**Data brief: density of states near the Fermi level and substitution energy of point defects in crystals that contain zirconium**

The table lists density of states near the Fermi level and substitution energy for 12 point defects in crystals that contain zirconium. All values were calculated with PBEsol in the unnamed plane-wave code.

| crystal | crystal structure | defect | DOS within 0.4 eV of the Fermi level (states/eV per atom) | substitution energy (eV) |
|---|---|---|---|---|
| ZrHfN2 | P4/mmm | O-doped, +1% biaxial strain in the (001) plane, cell of 32 atoms | 0.31 | -1.258 |
| Zr2TaSiC4 | P3m1 | Ga-doped, cell of 32 atoms | 0.29 | 0.320 |
| ZrB2 | P6/mmm | W-doped, cell of 24 atoms | 0.18 | 2.598 |
| ZrTi4N5 | I4/m | V-doped, cell of 40 atoms | 0.43 | 1.613 |
| Zr2Rh | I4/mcm | Pd-doped, cell of 24 atoms | 1.24 | 0.201 |
| ZrAl2Ga | I4/mmm | Sn-doped, cell of 36 atoms | 0.31 | 0.374 |
| Zr5Sn2C3 | R-3m | N-doped, cell of 30 atoms | 0.33 | -1.799 |
| ZrTi3Si8 | Amm2 | Al-doped, cell of 36 atoms | 0.28 | 0.412 |
| Zr2Ti3N5 | R-3m | V-doped, cell of 40 atoms | 0.38 | 1.629 |
| ZrN | rock salt | P-doped, cell of 32 atoms | 0.32 | 3.254 |
| ZrTiTe2N | – | Sb-doped, sheet, cell of 35 atoms | 0.46 | 4.820 |
| ZrCoF6 | Fm-3m | Ta-doped, cell of 32 atoms | 0.46 | 2.391 |

The substitution energy and the density of states near the Fermi level show no clear relation in this table. No crystal here exceeds Pd-doped Zr2Rh in density of states near the Fermi level, at 1.24 states/eV per atom. None falls below W-doped ZrB2, at 0.18 states/eV per atom.